We calculated the minimum optical phonon frequency and volume per atom of 14 crystals of space group I4/mmm with r2SCAN, using VASP. The results are shown in the table below. The mean atomic mass is not a result of the calculations. It follows directly from the chemical formula.

```
crystal	mean atomic mass (u)	min. optical phonon at Γ (cm⁻¹)	volume per atom (Å³)
CaN2	23	282.4	12.74
CaC2	21	235.4	16.01
LaSi2	65	177.5	26.12
Cr2In	73	163.5	14.33
TaGe2	109	163.1	16.15
CeRu2Si2	80	117.6	16.93
TaPt2	190	108.1	16.20
NbPt2	161	107.8	16.25
YAu2	161	72.2	20.87
Ag2Se	98	65.7	21.75
Sc2GaN3	34	50.6	10.90
Cu2CN2	33	30.4	12.19
Pb3Te2Se	159	-48.8	33.15
AlIn4N5	56	-263.0	11.92
```

Sorting the crystals by minimum optical phonon frequency does not bring any order into the mean atomic mass. In this table, the two properties are not clearly related. Of all the crystals in the table, CaN2 has the highest minimum optical phonon frequency, at 282.4 cm⁻¹, and AlIn4N5 has the lowest minimum optical phonon frequency, at -263.0 cm⁻¹. In this table, a negative phonon frequency is how an imaginary frequency is written. An imaginary frequency tells us that the structure is not stable in this form.